## Values of formation energy and density for crystals that contain arsenic

Below are 6 crystals that contain arsenic with their formation energy and density. The values come from calculations with LDA, run in CP2K. Unlike the other values, the mean atomic mass follows directly from the formula.

```
crystal	structure	mean atomic mass (u)	formation energy (eV/atom)	density (g/cm³)
Ga7As2P3N2	Cm	54.20	-0.34	5.138
YGa2B3As6	P3m1	59.19	0.07	5.893
In3BAs2P2	Pmm2	70.88	-0.02	5.331
CdAsP	I2_12_12_1	72.77	-0.04	5.342
Al3InSb2As2	Pm	73.64	-0.27	4.624
Ga2In2Sb3As	Pm	101.16	-0.14	5.747
```

YGa2B3As6 has the highest density in the table, 5.893 g/cm³. Al3InSb2As2 has the lowest density, 4.624 g/cm³. In general, the higher the density, the higher the formation energy. This does not hold for Ga2In2Sb3As and In3BAs2P2. Ga2In2Sb3As has the higher density of the two, 5.747 g/cm³ against 5.331 g/cm³. Its formation energy of -0.14 eV/atom is lower than the -0.02 eV/atom of In3BAs2P2.

Volumes from LDA tend to be slightly smaller than measured ones. So the densities are slightly too high. Such calculations leave open whether the crystals can be made. Some of them have not gone beyond paper.